For 8 films with (111) faces, the mean nearest-neighbour distance and surface energy were calculated with PET-MAD-S 1.6 in UPET 0.3.1. The results are given below.

| crystal | crystal structure | film | mean nearest-neighbour distance (Å) | surface energy (J/m²) |
|---|---|---|---|---|
| CaF2(111) | fluorite | 6.2 Å | 2.3305 | 0.498 |
| Cu3Pt(111) | Cu3Au type | 8.6 Å | 2.5727 | 1.701 |
| TiZn3(111) | Cu3Au type | 11.1 Å | 2.6889 | 1.617 |
| LuGa3(111) | Cu3Au type | 4.8 Å | 2.6942 | 1.083 |
| ScIr3(111) | Cu3Au type | 9.0 Å | 2.7132 | 2.254 |
| Ta(111) | bcc | 22.0 Å | 2.7885 | 2.976 |
| Ag(111) | fcc | 7.2 Å | 2.8986 | 0.940 |
| YIn3(111) | Cu3Au type | 5.3 Å | 3.0765 | 0.838 |

- The mean nearest-neighbour distance ranges from 2.3305 Å for CaF2(111) to 3.0765 Å for YIn3(111).
- The mean nearest-neighbour distance and the surface energy show no clear relation in this table.
- LuGa3(111) and ScIr3(111) have nearly the same mean nearest-neighbour distance (2.6942 Å and 2.7132 Å) but clearly different surface energy (1.083 J/m² and 2.254 J/m²).